# Results for crystals of space group R3m that contain arsenic: estimated Vickers hardness, longitudinal speed of sound and Debye temperature

For 12 crystals of space group R3m that contain arsenic, estimated Vickers hardness, longitudinal speed of sound and Debye temperature were calculated with PET-OMat-S in UPET 0.3.1. The table sums up what came out.

```
crystal      estimated Vickers hardness (GPa)  longitudinal speed of sound (km/s)  elastic Debye temperature (K)
In5Sb4As                                    3                               3.425                          182.8
In4SbAs2P                                   3                               3.806                          220.7
GaIn6As6P                                   4                               4.086                          248.1
Ga4SbAs2P                                   5                               4.574                          304.4
AlGa3SbAs3                                  5                               4.657                          308.2
Ga7Sb2As2P3                                 5                               4.708                          313.1
Ga7As5P2                                    6                               4.957                          337.8
Al3Ga4As7                                   6                               5.091                          341.9
GaAlAs2                                     6                               5.177                          348.1
Al4SbAs2P                                   5                               5.640                          366.5
Al4SbAsP2                                   5                               5.946                          386.8
Al2B3As5                                    9                               6.195                          459.3
```

If you order the table by longitudinal speed of sound, it is also ordered by Debye temperature, without exception. Of all the crystals listed, Al2B3As5 has the highest longitudinal speed of sound (6.195 km/s) and In5Sb4As the lowest (3.425 km/s).

As usual with this kind of calculation, it is not clear that every crystal here can be made. Some exist only on paper.